### Computed density, volume per atom and formation energy of crystals of space group P6_3/mmc that contain nickel

This table holds calculated values, not measured ones: the density, volume per atom and formation energy of 16 crystals of space group P6_3/mmc that contain nickel, obtained with PBEsol in GPAW 26.7.0. I did not calculate the mean atomic mass. It comes directly from the chemical formula.

\begin{tabular}{lrrrr}
\hline
crystal & density (g/cm³) & mean atomic mass (u) & volume per atom (Å³) & formation energy (eV/atom) \\
\hline
NiSi & 4.796 & 43 & 15.0 & -0.0325 \\
NiSiGe & 6.390 & 53 & 13.8 & 0.2871 \\
Ni2Si & 7.547 & 48 & 10.7 & -0.5683 \\
TiNi2Sb & 8.351 & 72 & 14.3 & -0.4757 \\
MnNi2Sb & 8.702 & 74 & 14.0 & -0.0706 \\
NiTe & 8.712 & 93 & 17.8 & -0.1739 \\
ZrNi3 & 8.799 & 67 & 12.6 & -0.5016 \\
GaNi2 & 9.039 & 62 & 11.5 & -0.3574 \\
CoNi3 & 9.310 & 59 & 10.5 & 0.0180 \\
Ta2Al3Ni & 9.569 & 84 & 14.5 & -0.4715 \\
InNi2 & 9.579 & 77 & 13.4 & -0.0598 \\
Ni2Sn & 9.736 & 79 & 13.4 & -0.2111 \\
Ni3Sn & 9.861 & 74 & 12.4 & -0.2320 \\
NiPdGe & 9.925 & 79 & 13.3 & -0.2730 \\
HfNi2Sb & 11.337 & 104 & 15.3 & -0.5849 \\
InNiAu & 13.008 & 123 & 15.8 & -0.1174 \\
\hline
\end{tabular}

I find the highest density for InNiAu, 13.008 g/cm³, and the lowest for NiSi, 4.796 g/cm³. On the whole, the density is higher where the mean atomic mass is higher, though not in every case. NiTe and Ni3Sn go against this: with 93 u against 74 u, NiTe has the higher mean atomic mass, while its density (8.712 g/cm³) is lower than that of Ni3Sn (9.861 g/cm³). Although the atoms of NiTe are heavier than those of Ni3Sn, NiTe is less dense. This follows from its larger volume per atom: 17.8 Å³, compared with 12.4 Å³. The mean density is 6.244 g/cm³ for the 3 crystals that contain silicon and 9.687 g/cm³ for all other crystals here.